**Bulk modulus and elastic constant C44 of crystals of four elements**

For 11 crystals of four elements, the table gives the bulk modulus and elastic constant C44 as calculated with PET-OMat-S in UPET.

```
crystal      structure  bulk modulus (GPa)  C44 (GPa)
Ca2SnPb3Sb2      P-4m2               37.69      15.62
AlGa2In2As5      I-4m2               55.64      40.54
Ga2FeMoGe2       P-4m2              111.65      58.69
AlFeBi2O6          R-3              122.15      64.41
Mn2GaFeC        P4/mmm              139.99      67.09
Al4CoNi2Ag      P4/mmm              141.59      96.76
TiNbAl3Co3       P-4m2              146.76      79.07
Hf2CoPd3Si4      P-4m2              165.85      68.80
TaSi5SnC5           P3              166.58      91.61
ZnGa6SiN8        P-42m              169.27     143.68
Zr3HfAl4N8       P-3m1              226.89     112.61
```

Crystals with a higher bulk modulus mostly have a higher elastic constant C44 as well. One departure is seen for Hf2CoPd3Si4, whose bulk modulus of 165.85 GPa is higher than the 141.59 GPa of Al4CoNi2Ag, while its elastic constant C44 of 68.80 GPa is lower than the 96.76 GPa of Al4CoNi2Ag.